### Calculated Debye temperature, longitudinal speed of sound, density and lattice parameter a of crystals with the zinc-blende structure

In the table I have put together the Debye temperature, longitudinal speed of sound, density and lattice parameter a of 10 crystals with the zinc-blende structure. I calculated every value myself in the chgnet package at the CHGNet 0.3.0 level.

<table>
<tr><th>crystal</th><th>elastic Debye temperature (K)</th><th>longitudinal speed of sound (km/s)</th><th>density (g/cm³)</th><th>a (Å)</th></tr>
<tr><td>CdTe</td><td>67</td><td>2.4</td><td>5.46</td><td>6.6348</td></tr>
<tr><td>HgSe</td><td>58</td><td>2.5</td><td>7.51</td><td>6.2758</td></tr>
<tr><td>HgS</td><td>156</td><td>3.3</td><td>7.16</td><td>5.9996</td></tr>
<tr><td>CdSe</td><td>173</td><td>3.6</td><td>5.32</td><td>6.2056</td></tr>
<tr><td>InP</td><td>209</td><td>3.8</td><td>4.58</td><td>5.9576</td></tr>
<tr><td>CuCl</td><td>143</td><td>4.1</td><td>4.18</td><td>5.4003</td></tr>
<tr><td>MgTe</td><td>127</td><td>4.2</td><td>3.66</td><td>6.5069</td></tr>
<tr><td>AlAs</td><td>150</td><td>4.2</td><td>3.59</td><td>5.7339</td></tr>
<tr><td>SiSn</td><td>191</td><td>4.6</td><td>4.39</td><td>6.0581</td></tr>
<tr><td>AlP</td><td>221</td><td>6.7</td><td>2.30</td><td>5.5121</td></tr>
</table>

In general I found that a higher longitudinal speed of sound goes together with a lower density, but not in every case. I noticed at least one case that does not fit. With 4.6 km/s, the longitudinal speed of sound of SiSn is higher than the 4.2 km/s of MgTe, but the density of SiSn is higher, at 4.39 g/cm³ against 3.66 g/cm³. At the top of the range for longitudinal speed of sound is AlP with 6.7 km/s, and at the bottom is CdTe with 2.4 km/s.